## Distance to the site's neighbours, maximum gap near the Fermi level and change in volume per atom across a set of point defects in crystals that contain zirconium

Using the unnamed code with PBEsol, the distance to the site's neighbours, maximum gap near the Fermi level and change in volume per atom were calculated for 11 point defects in crystals that contain zirconium, and the results are collected in the table below.

| crystal | crystal structure | defect | mean distance to neighbours (Å) | max. gap near the Fermi level (eV) | change in volume (%) |
|---|---|---|---|---|---|
| BaZrO3 | cubic perovskite | 16.7% P | 2.597 | 0.82 | 11.277 |
| LiZrAlPd | F-43m | Ta-doped, cell of 32 atoms | 2.673 | 0.91 | -0.655 |
| ZrSiC2 | R3m | Ga-doped, cell of 28 atoms | 2.133 | 1.11 | 1.190 |
| Zr3GeO8 | Cmmm | Sb-doped, cell of 48 atoms | 2.077 | 1.72 | 0.187 |
| ZrTi2Pb3O9 | Pmm2 | N-doped, cell of 30 atoms | 2.083 | 1.88 | -0.052 |
| ZrHfSi2O8 | Cm | 25% V | 1.941 | 2.02 | 2.642 |
| Zr3Ti2Pb5O15 | Cm | Bi-doped, cell of 25 atoms | 2.332 | 2.09 | 0.361 |
| ZrTiO4 | Pmc2_1 | N-doped, cell of 24 atoms | 2.057 | 2.34 | 0.769 |
| Ba2ZrTiO6 | P4mm | F-doped, cell of 40 atoms | 2.234 | 2.43 | -0.067 |
| ZrO2 | rutile | Cl-doped, cell of 24 atoms | 2.535 | 3.36 | 3.655 |
| SrZrO3 | Pnma | In-doped, cell of 40 atoms | 2.146 | 3.76 | 0.375 |

In this table, there is no clear relation between the change in volume per atom and the distance to the site's neighbours. The change in volume per atom ranges from -0.655 % for Ta-doped LiZrAlPd up to 11.277 % for BaZrO3 with 16.7% P.